Calculated band gaps of crystals that contain phosphorus

For 12 crystals that contain phosphorus, we worked out the band gaps. The method was rSCAN, and the program was GPAW 26.7.0. The table shows the values. The crystal structures were relaxed with PBEsol before these calculations. The mean atomic mass is not a calculated result. It follows from the formula.

| crystal | structure | band gap (eV) | mean atomic mass (u) |
|---|---|---|---|
| TaNbP2 | Pc | 0.00 | 83.95 |
| In8AsP7 | Cm | 0.73 | 75.64 |
| AlInSbP | P3m1 | 0.42 | 73.63 |
| AlIn2AsP2 | I-4m2 | 1.38 | 65.58 |
| NbP | I4_1md | 0.00 | 61.94 |
| NiP | Cmcm | 0.00 | 44.83 |
| Al3GaInBP6 | Cm | 0.70 | 38.51 |
| AlGaPN | Pmc2_1 | 1.20 | 35.42 |
| AlP | zinc blende | 1.92 | 28.98 |
| AlB3AsP3 | P3m1 | 0.28 | 28.41 |
| BP | zinc blende | 1.42 | 20.89 |
| BP | NiAs type | 0.00 | 20.89 |

For these crystals, the band gap does not follow the mean atomic mass in any clear way.